Below you will find ionisation energy, electron affinity and band gap of 7 single layers. The numbers come from PBE+D2 calculations run in Quantum ESPRESSO 7.5. The geometries were taken as relaxed with rev-vdW-DF2, a different method from the one used for these results.

| crystal | ionisation energy (eV) | electron affinity (eV) | band gap (eV) |
|---|---|---|---|
| NiCl2 | 6.5 | 5.4 | 1.1 |
| GeSnPCl | 5.6 | 4.5 | 1.1 |
| MoTe2 | 4.9 | 3.7 | 1.1 |
| MoSe2 | 5.3 | 3.8 | 1.5 |
| CrCl3 | 6.6 | 4.8 | 1.8 |
| CdSnP2S6 | 5.7 | 3.8 | 1.9 |
| InB2N3 | 5.2 | 2.0 | 3.2 |

Of all the crystals listed, CrCl3 has the highest ionisation energy (6.6 eV) and MoTe2 the lowest (4.9 eV). Sorting by ionisation energy mostly sorts by electron affinity as well: crystals with a higher ionisation energy generally show a larger electron affinity. The trend breaks for CrCl3 and NiCl2. With 6.6 eV against 6.5 eV, the ionisation energy of CrCl3 is higher, while its electron affinity of 4.8 eV is smaller than the 5.4 eV of NiCl2.